# Table of density of states near the Fermi level and defect formation energy for point defects in crystals that contain germanium

The values in the following table are the density of states near the Fermi level and defect formation energy of 11 point defects in crystals that contain germanium. I obtained them from r2SCAN calculations carried out in VASP.

```
crystal	crystal structure	defect	DOS within 0.4 eV of the Fermi level (states/eV per atom)	defect formation energy (eV)
Si3Ge3Sn2	Pm	Ge-on-Sn antisite (site 1 of 2), cell of 32 atoms	0.054	-0.31
Si4GeC	P3m1	Si vacancy (site 2 of 4), cell of 23 atoms	0.159	3.49
PdPtGe	Pm	Pt-on-Pd antisite (site 1 of 3), cell of 27 atoms	0.217	0.35
Pt2SiGe	Pmc2_1	Ge vacancy, cell of 31 atoms	0.236	0.60
Pd5PtSi2Ge	Pm	Ge-on-Pd antisite (site 5 of 5), cell of 27 atoms	0.242	2.32
Pt8Si3Ge	C2/m	Ge-on-Si antisite (site 2 of 2), cell of 24 atoms	0.248	1.00
GeC	Imm2	Ge vacancy (site 2 of 3), cell of 29 atoms	0.257	0.69
Pt8Si5Ge3	Cm	Ge-on-Pt antisite (site 5 of 6), cell of 32 atoms	0.271	3.29
TiWSiGe	Pmm2	Ge-on-W antisite, cell of 32 atoms	0.430	1.16
HfTi3Ge4	Pmmm	Hf-on-Ti antisite (next to 8 Ge and 4 Ti), cell of 32 atoms	0.469	0.05
Hf3Ge2	P4/mbm	Ge vacancy, cell of 29 atoms	0.650	1.57
```

Sorting the crystals by defect formation energy brings no clear order into their density of states near the Fermi level. A mean density of states near the Fermi level of 0.234 states/eV per atom for the 7 crystals that contain silicon stands against a mean of 0.398 states/eV per atom for all others. I find the highest density of states near the Fermi level for the Ge vacancy in Hf3Ge2 and the lowest for the Ge-on-Sn antisite in Si3Ge3Sn2, at 0.650 states/eV per atom and 0.054 states/eV per atom respectively. All defects here are neutral. Their energies refer to atoms exchanged with the pure elements.